### Crystals that contain aluminium and their calculated maximum zone-centre phonon frequency without LO shift, elastic constant C33 and elastic constant C13

The table below lists the maximum zone-centre phonon frequency without LO shift, elastic constant C33 and elastic constant C13 of 20 crystals that contain aluminium, all of which were calculated with PET-OMat-S in UPET 0.3.1.

| crystal | structure | max. phonon at Γ, no LO shift (cm⁻¹) | C33 (GPa) | C13 (GPa) |
|---|---|---|---|---|
| La2AlCo2As | P4mm | 310.7 | 53.7 | 36 |
| AlGeAsSe | P4/mmm | 148.1 | 150.9 | 28 |
| TiNbAl2Cu4 | P4/mmm | 310.6 | 168.9 | 128 |
| Sc2AlFeO6 | R3 | 646.4 | 259.3 | 101 |
| TiTaAl3Co3 | P-4m2 | 389.7 | 209.6 | 124 |
| Al3In3PN5 | P3m1 | 710.7 | 241.1 | 93 |
| Al3Co4 | I4/mmm | 358.5 | 169.1 | 121 |
| LiAlGe | P4/nmm | 330.0 | 69.8 | 18 |
| Al6CoPtIr4 | P4/mmm | 424.4 | 251.0 | 173 |
| AlCo2Pt | I4/mmm | 292.0 | 165.7 | 139 |
| HfTaAlN3 | P3m1 | 641.8 | 423.6 | 201 |
| SrAl2Ag | P4/mmm | 250.1 | 92.7 | 41 |
| Al2GaBSbAs5 | R3m | 589.0 | 99.0 | 33 |
| Al3Mo5 | I4/mcm | 536.4 | 378.5 | 97 |
| Al2CuRh | P4mm | 340.5 | 249.4 | 101 |
| Al6Ni2PtRh3 | P4mm | 382.3 | 214.1 | 157 |
| Sc3Al2GaN6 | P3m1 | 753.9 | 209.9 | 114 |
| AlInP2 | R3m | 408.6 | 135.9 | 38 |
| AlGaIn2Sb4 | P3m1 | 292.9 | 81.8 | 21 |
| TiAl5Ir | P4/mmm | 362.0 | 207.2 | 82 |

The elastic constant C33 ranges from 53.7 GPa for La2AlCo2As up to 423.6 GPa for HfTaAlN3. On the whole, crystals with a higher elastic constant C13 also tend to have a higher elastic constant C33, although the trend is not without exceptions. The comparison between AlCo2Pt and Al3In3PN5 runs the other way. Although the elastic constant C13 of AlCo2Pt is higher, at 139 GPa against 93 GPa, its elastic constant C33 is lower, at 165.7 GPa against 241.1 GPa. With an elastic constant C13 of 128 GPa against 97 GPa for Al3Mo5, TiNbAl2Cu4 too has the higher elastic constant C13 of its pair, and yet its elastic constant C33, at 168.9 GPa, is lower than the 378.5 GPa found for Al3Mo5. Taking the mean elastic constant C33 separately, we obtain 291.5 GPa for the 3 crystals that contain nitrogen and 173.9 GPa for all others.